## Volume per atom and density for a set of elemental crystals

The table below lists the volume per atom and density of 9 elemental crystals, all calculated with SCAN in GPAW 26.7.0.

<table>
<tr><th>crystal</th><th>structure</th><th>volume per atom (Å³)</th><th>density (g/cm³)</th></tr>
<tr><td>Rh</td><td>fcc</td><td>13.8</td><td>12.42</td></tr>
<tr><td>Pd</td><td>bcc</td><td>15.0</td><td>11.79</td></tr>
<tr><td>Sb</td><td>bcc</td><td>26.2</td><td>7.73</td></tr>
<tr><td>Sb</td><td>fcc</td><td>26.6</td><td>7.60</td></tr>
<tr><td>Zr</td><td>hcp</td><td>23.3</td><td>6.50</td></tr>
<tr><td>Y</td><td>fcc</td><td>32.8</td><td>4.50</td></tr>
<tr><td>Ba</td><td>bcc</td><td>64.7</td><td>3.52</td></tr>
<tr><td>Si</td><td>diamond</td><td>20.1</td><td>2.33</td></tr>
<tr><td>K</td><td>bcc</td><td>72.5</td><td>0.90</td></tr>
</table>

In most cases, a crystal with a larger volume per atom has a lower density. Compared with Si, Sb (fcc) has the larger volume per atom (26.6 Å³ against 20.1 Å³). Even so, its density is higher: 7.60 g/cm³ against 2.33 g/cm³. Although Sb (fcc) has the larger volume per atom, it is the denser of the two. The reason is that its atoms are heavier on average, with a mean atomic mass of 122 u against 28 u for Si, and density is mean atomic mass divided by volume per atom.